Calculated change in volume per atom and distance to the site's neighbours of point defects in crystals that contain titanium

Here we look at 15 point defects in crystals that contain titanium. Their change in volume per atom and distance to the site's neighbours, as listed below, are results of calculations with MACE-MPA-0, performed in MACE 0.3.16.

| crystal | crystal structure | defect | change in volume (%) | mean distance to neighbours (Å) |
|---|---|---|---|---|
| HfTiN2 | Cmmm | V-doped, cell of 24 atoms | -0.5 | 2.204 |
| HfTi3O8 | P2 | 12.5% F | 2.7 | 2.184 |
| Ti2Mo5 | Fmmm | 10% Ta | 1.2 | 2.801 |
| TiPt3 | Cu3Au type | Ni-doped, cell of 32 atoms | -0.8 | 2.743 |
| HfTiGe2O8 | I-4m2 | Ga-doped, cell of 24 atoms | 0.9 | 1.857 |
| ZrTi4N5 | R-3m | O-doped, cell of 40 atoms | 0.4 | 2.221 |
| BaSrTi2O6 | Pmm2 | P-doped, cell of 30 atoms | 7.6 | 2.293 |
| TiNb3Mo2C3 | P3m1 | 8.33% N | -0.2 | 2.168 |
| Ti2CN | R-3m | 12.5% Zr | 4.1 | 2.223 |
| Ti2SnC | P6_3/mmc | In-doped, +1.6% biaxial strain in the (0001) plane, cell of 32 atoms | 0.3 | 3.087 |
| TiTaCN | R3m | 14.3% P | 3.1 | 2.347 |
| Ti2NbAlCo8 | Pmm2 | Ni-doped, cell of 24 atoms | 0.1 | 2.385 |
| SrTiO3 | cubic perovskite | 25% Lu | 0.0 | 2.738 |
| Zr4HfTiN6 | Cm | S-doped, cell of 36 atoms | 2.7 | 2.448 |
| TiSi2O6 | C222 | Ta-doped, cell of 36 atoms | 1.2 | 1.859 |

Among these crystals, the distance to the site's neighbours is largest for In-doped Ti2SnC and smallest for Ga-doped HfTiGe2O8, with values of 3.087 Å and 1.857 Å respectively. For the crystals listed, distance to the site's neighbours and change in volume per atom appear to be unrelated. Although V-doped HfTiN2 and Ti2CN with 12.5% Zr have almost equal distance to the site's neighbours, 2.204 Å and 2.223 Å, their values of change in volume per atom are clearly different, -0.5 % and 4.1 %.